For 7 point defects in crystals that contain tellurium, the density of states near the Fermi level and maximum shift of a host atom were calculated with r2SCAN+D3(BJ), using the unnamed plane-wave code, and are collected in the table below.

```
crystal     crystal structure                                                      defect  DOS within 0.4 eV of the Fermi level (states/eV per atom)  max. shift of a host atom (Å)
NbWTe4                      –  Te vacancy (next to 1 Nb and 2 W), sheet, cell of 35 atoms                                                      0.447                          0.488
Cu2TeSe                  Pmm2                           Se interstitial, cell of 33 atoms                                                      0.353                          0.432
HfPtTe2Se2               P3m1                                Pt vacancy, cell of 23 atoms                                                      0.435                          0.375
Hf4TaTe4S6              P-3m1                            S interstitial, cell of 46 atoms                                                      0.388                          0.360
PtTe2               CdI2 type                            O interstitial, cell of 28 atoms                                                      0.308                          0.319
ZrHfTe2Se2               P3m1                         Te-on-Zr antisite, cell of 24 atoms                                                      0.081                          0.162
ZrHfTe2S2                P3m1                         Hf-on-Zr antisite, cell of 24 atoms                                                      0.122                          0.035
```

Of the crystals in the table, the Te vacancy in NbWTe4 has the highest density of states near the Fermi level (0.447 states/eV per atom) and the Te-on-Zr antisite in ZrHfTe2Se2 has the lowest density of states near the Fermi level (0.081 states/eV per atom). There is a general trend in the table. When the maximum shift of a host atom is larger, the density of states near the Fermi level is in most cases higher as well. Not every pair follows the tendency. The Se interstitial in Cu2TeSe has the larger maximum shift of a host atom (0.432 Å, compared with 0.375 Å for the Pt vacancy in HfPtTe2Se2), yet its density of states near the Fermi level is lower (0.353 states/eV per atom, compared with 0.435 states/eV per atom).